### Band gaps in crystals of space group P-3m1

Using GPAW 26.7.0 and PBE0@PBE, I worked out the band gaps of 11 crystals of space group P-3m1. The results are gathered in the table. The atomic positions and cells had been relaxed with PBE+D3(BJ) before I ran these calculations. The mean atomic mass is not a result of the calculations. I read it off the formula.

| crystal | band gap (eV) | mean atomic mass (u) |
|---|---|---|
| MoTeSe | 1.4 | 101 |
| ZrSnSe4 | 1.6 | 88 |
| MoSeS | 1.7 | 69 |
| GaInSe2 | 1.8 | 86 |
| WMoS4 | 1.9 | 68 |
| ZrHfS4 | 2.3 | 66 |
| MgB2I8 | 2.3 | 96 |
| MgB2Br8 | 4.0 | 62 |
| AlBN2 | 4.3 | 16 |
| MgB2Cl8 | 5.7 | 30 |
| Mg2H2O3 | 6.6 | 14 |

I see a general tendency for the band gap to be smaller when the mean atomic mass is higher. It is a tendency, not a law. The tendency does not hold for MgB2I8 compared with MoSeS. Although the mean atomic mass of MgB2I8 is higher (96 u against 69 u), its band gap, 2.3 eV, is larger than the 1.7 eV of MoSeS. Mg2H2O3 has the largest band gap here (6.6 eV), while MoTeSe sits at the other end with 1.4 eV.